Calculations with rev-vdW-DF2 in VASP supplied the net spin moments per atom shown for the 19 crystals that contain cobalt in this table. The crystal structures used here had been relaxed beforehand with PBE. Mean atomic masses are listed for reference. They follow from the formulas rather than from the calculations.

| crystal | structure | net moment per atom (μB) | mean atomic mass (u) |
|---|---|---|---|
| AlCo3 | P-3m1 | 0.000 | 50.95 |
| Al3FeCo4 | P4/mmm | 0.657 | 46.57 |
| ZrTaAl4Co6 | Pmm2 | 0.219 | 61.14 |
| HfTaAl4Co6 | Pmm2 | 0.218 | 68.41 |
| FeCoB2 | Pmma | 0.184 | 34.10 |
| Ta2CoMo | Heusler | 0.240 | 129.20 |
| Mn5Co3Pt2 | P4/mmm | 2.029 | 84.16 |
| Mn3Co3SbAsP | P-6 | 1.052 | 63.25 |
| TiNb2Co8Mo | P-4m2 | 0.235 | 66.76 |
| Nb2Co8CuMo | P-4m2 | 0.484 | 68.06 |
| Fe5Co2Pd3 | P4/mmm | 1.856 | 71.64 |
| TiTaAl4Co6 | Pmm2 | 0.227 | 57.53 |
| TaNb2Co8Mo | P-4m2 | 0.161 | 77.85 |
| TaNbAl4Co6 | Pmm2 | 0.284 | 61.28 |
| Fe5Co2Ni3 | P4/mmm | 1.780 | 57.32 |
| CoCu2 | fluorite | 0.560 | 62.01 |
| HfCoSi | half-Heusler | 0.284 | 88.50 |
| MnFe2Co | P4mm | 1.990 | 56.39 |
| Co4Cu7Si | P-43m | 0.331 | 59.05 |

Of the crystals in the table, Mn5Co3Pt2 has the largest net spin moment per atom, at 2.029 μB, and AlCo3 has the smallest, at 0.000 μB. The net spin moment per atom and the mean atomic mass show no clear relation in this table.